Volume per atom and density in a set of crystals of two elements

This table collects r2SCAN results for the volume per atom and density of 9 crystals of two elements. I performed the calculations with GPAW 26.7.0. Note on the mass column: these values follow from the formulas and were not computed.

```
crystal               mean atomic mass (u)  volume per atom (Å³)  density (g/cm³)
YHg (CsCl type)                        145                  25.5             9.42
MoTe2 (P6_3/mmc)                       117                  26.8             7.25
SnSe2 (CdI2 type)                       92                  27.8             5.50
MgTe (zinc blende)                      76                  33.8             3.74
TiGe2 (Fddd)                            64                  16.0             6.70
MoS2 (P-3m1)                            53                  19.0             4.67
Mg2Ge (antifluorite)                    40                  21.6             3.10
TiSi (Cmmm)                             38                  14.4             4.38
AlCl (rock salt)                        31                  28.2             1.84
```

Crystals with a higher mean atomic mass tend to have a higher density as well. Compare MgTe and MoS2. The mean atomic mass of MgTe is higher (76 u against 53 u), but its density is lower (3.74 g/cm³ against 4.67 g/cm³), contrary to the tendency. I find MgTe less dense than MoS2 despite its heavier atoms. The reason is the volume per atom, 33.8 Å³ for MgTe against 19.0 Å³ for MoS2, since density is the mean atomic mass divided by that volume.